For 17 point defects in crystals that contain tellurium, the table gives the defect formation energy and maximum gap near the Fermi level as calculated with rev-vdW-DF2 using Quantum ESPRESSO 7.5.

```
crystal      crystal structure                                             defect  defect formation energy (eV)  max. gap near the Fermi level (eV)
Ge3SnTe2Se2                R3m  Ge-on-Te antisite (3-fold site), cell of 32 atoms                         1.363                               0.314
GeBiSb3Te7                P3m1         Te vacancy (site 1 of 7), cell of 35 atoms                         1.582                               0.203
SnBi4Te7                 P-3m1  Te-on-Bi antisite (site 2 of 2), cell of 36 atoms                         1.296                               0.238
PbBi2Te4                  R-3m                  Cu interstitial, cell of 29 atoms                         1.013                               0.476
GeSb2Te4                   R3m                       Ge vacancy, cell of 27 atoms                         1.037                               0.293
W2TeSe3                   C2/m                       Te vacancy, cell of 23 atoms                         2.387                               0.462
WMoTe4                   P-6m2                   H interstitial, cell of 25 atoms                         0.605                               0.635
Sc2Ge2Te5                P-3m1                  Cu interstitial, cell of 37 atoms                         0.733                               0.556
MoTeSe                   P-3m1                   F interstitial, cell of 25 atoms                        -0.750                               0.221
GeBi3SbTe7                P3m1         Te vacancy (site 3 of 7), cell of 35 atoms                         1.538                               0.377
GeSb2Te2Se2                R3m                  Li interstitial, cell of 29 atoms                        -1.019                               0.338
SnBiSbTe4                  R3m                Bi-on-Sb antisite, cell of 28 atoms                        -0.271                               0.259
WMoTe3Se                  P3m1  Se-on-Te antisite (site 2 of 3), cell of 24 atoms                        -0.650                               0.509
Ge2BiSb3Te8                 Pm         Te vacancy (site 6 of 8), cell of 27 atoms                         1.469                               0.201
Ge2TeS                     R3m  Te-on-Ge antisite (6-fold site), cell of 28 atoms                         1.536                               0.278
GeBiSbTe4                  R3m                Sb-on-Bi antisite, cell of 28 atoms                         0.217                               0.249
GeBi2Sb2Te7               P3m1  Bi-on-Sb antisite (site 1 of 2), cell of 36 atoms                        -0.262                               0.273
```

No clear link between the maximum gap near the Fermi level and the defect formation energy appears in these data. Defect energies are given for neutral defects, with atoms exchanged with the pure elements.